This table lists 7 sheets that contain gallium. For each one it gives the ionisation energy, electron affinity and band gap. All values were calculated with r2SCAN+rVV10 in VASP. The structures weren't relaxed with the same method. That was done beforehand with r2SCAN+D3(BJ).

\begin{tabular}{lrrrr}
\hline
crystal & form & ionisation energy (eV) & electron affinity (eV) & band gap (eV) \\
\hline
Al2GaTe3 & single layer & 5.2 & 3.2 & 1.99 \\
Ga2SeS & single layer & 6.2 & 3.5 & 2.66 \\
GaS & 2 layers & 6.1 & 3.6 & 2.51 \\
GaSe & 2 layers & 5.7 & 3.7 & 2.02 \\
Ga5InTe6 & 2 layers & 5.1 & 3.9 & 1.23 \\
GaInSe2 & 2 layers & 5.7 & 4.2 & 1.53 \\
Ga2In4TeSe5 & single layer & 5.8 & 4.3 & 1.50 \\
\hline
\end{tabular}

Which crystal has the largest band gap? That's Ga2SeS, at 2.66 eV. The smallest belongs to Ga5InTe6, at 1.23 eV. Now compare the band gap with the ionisation energy. A larger band gap mostly comes with a higher ionisation energy.

But look at Al2GaTe3 and Ga2In4TeSe5. Al2GaTe3 has the larger band gap, 1.99 eV against 1.50 eV. Yet its ionisation energy is lower: 5.2 eV against 5.8 eV. Split the table. The 3 crystals that contain indium have a mean band gap of 1.42 eV. The others have 2.29 eV.